The table below lists the volume per atom and density of 11 crystals that contain strontium, all calculated with PET-MAD-S 1.6 in UPET 0.3.1. Whether all of these crystals can be made is not something these calculations show. Some of them have only ever been modelled.

| crystal | volume per atom (Å³) | density (g/cm³) |
|---|---|---|
| Sr4Bi2PN (Amm2) | 30.9 | 5.5 |
| SrZrPt2Bi2 (R3m) | 26.1 | 10.5 |
| SrAlGe (P-6m2) | 25.4 | 4.1 |
| NaSrP (P-62m) | 25.3 | 3.1 |
| SrIn2Pt (Cmcm) | 24.7 | 8.6 |
| SrHfP6 (Cm) | 19.4 | 4.8 |
| SrN2 (I4/mmm) | 15.2 | 4.2 |
| SrCa2F6 (I4/mmm) | 14.4 | 3.6 |
| Sr2HfRuO6 (P4/mbm) | 12.8 | 7.1 |
| SrNb3C6 (R3m) | 12.6 | 5.8 |
| SrTi2PbO6 (P4/mmm) | 12.0 | 6.7 |

Sr4Bi2PN has the largest volume per atom in the table, at 30.9 Å³, while SrTi2PbO6 has the smallest volume per atom, at 12.0 Å³. Knowing the volume per atom of a crystal in this table tells one little about its density.

For reference, density equals mean atomic mass over volume per atom. If the mass is in u and the volume in Å³, the factor 1.6605 converts the result to g/cm³. The mean volume per atom is 25.2 Å³ for the 3 crystals that contain phosphorus and 17.9 Å³ for all the others.